**A table of crystals that contain selenium and their band gap, effective hole mass and effective electron mass**

Below are calculated band gap, effective hole mass and effective electron mass for 13 crystals that contain selenium. The calculations used GLLB-SC and ran in GPAW. A separate method, rev-vdW-DF2, was used earlier to relax the crystal structures. The mean atomic mass is not a calculated result. It follows directly from each formula. One caution applies. Some of these crystals exist only on paper, and calculations like these do not reveal which ones can be made.

| crystal | structure | band gap (eV) | hole mass (mₑ) | electron mass (mₑ) | mean atomic mass (u) |
|---|---|---|---|---|---|
| W2Te3Se | P-6m2 | 0.437 | 0.6 | 0.4 | 138.24 |
| GeBi3SbSe7 | P3m1 | 0.622 | 0.2 | 0.2 | 114.51 |
| BiSbSe2S | Cm | 0.881 | 0.3 | 0.2 | 104.15 |
| Ge4Sn4Te2Se5S | Pm | 0.930 | 0.4 | 0.3 | 90.47 |
| W3MoTe6Se2 | Pmm2 | 1.010 | 0.6 | 0.6 | 130.92 |
| W2Te3Se | Pmm2 | 1.010 | 0.5 | 0.5 | 138.24 |
| W2Mo2Te6SeS | Pm | 1.013 | 2.9 | 0.6 | 119.68 |
| Ge4TeSe2S | Cm | 1.070 | 0.5 | 0.3 | 76.02 |
| Sn2SeS | P2_1/m | 1.072 | 0.3 | 0.2 | 87.11 |
| MoTeSe | C2/m | 1.163 | 1.6 | 0.6 | 100.84 |
| Ge7SnSe6S2 | Pm | 1.189 | 0.5 | 0.3 | 72.82 |
| GeSnSeS | P2_1/m | 1.255 | 0.3 | 0.2 | 75.59 |
| HfSn2SeS5 | P3m1 | 1.434 | 0.6 | 0.5 | 72.80 |

The band gap ranges from 0.437 eV for W2Te3Se (P-6m2) up to 1.434 eV for HfSn2SeS5. Sort the crystals by band gap, and the mean atomic mass mostly falls as you go. W2Te3Se (Pmm2) and GeBi3SbSe7 go against the trend. The band gap is 1.010 eV for W2Te3Se (Pmm2) and 0.622 eV for GeBi3SbSe7. But the mean atomic mass is 138.24 u for W2Te3Se (Pmm2) and 114.51 u for GeBi3SbSe7, so it is higher for W2Te3Se (Pmm2). Group the crystals by whether they contain tin. The 5 that do have a mean band gap of 1.176 eV. The others have 0.901 eV.